Calculated density of states near the Fermi level and surface energy of films with (100) faces that contain silver

For 6 films with (100) faces that contain silver, the density of states near the Fermi level and surface energy were calculated with PBEsol, using VASP, and are listed below.

```
crystal         crystal structure    film  DOS within 0.2 eV of the Fermi level (states/eV per atom)  surface energy (J/m²)
AgPd3(100)                 I4/mmm   5.8 Å                                                       1.29                    1.7
LaCoAgGe2(100)              I-4m2   4.2 Å                                                       0.73                    1.2
MgAg3(100)                 I4/mmm  10.2 Å                                                       0.39                    1.1
Al6Ag(100)                   C2/m   4.3 Å                                                       0.52                    1.2
Ag3Sn(100)                   Pmmn   9.5 Å                                                       0.27                    0.8
LaAgSb2(100)               P4/nmm   4.4 Å                                                       0.41                    0.9
```

Crystals with a higher density of states near the Fermi level tend to have a higher surface energy. The tendency does not hold for LaAgSb2(100) compared with MgAg3(100). Although the density of states near the Fermi level of LaAgSb2(100) is higher, at 0.41 states/eV per atom against 0.39 states/eV per atom, its surface energy of 0.9 J/m² is lower than the 1.1 J/m² of MgAg3(100). AgPd3(100) shows the highest surface energy in the table, 1.7 J/m². The lowest surface energy, 0.8 J/m², belongs to Ag3Sn(100).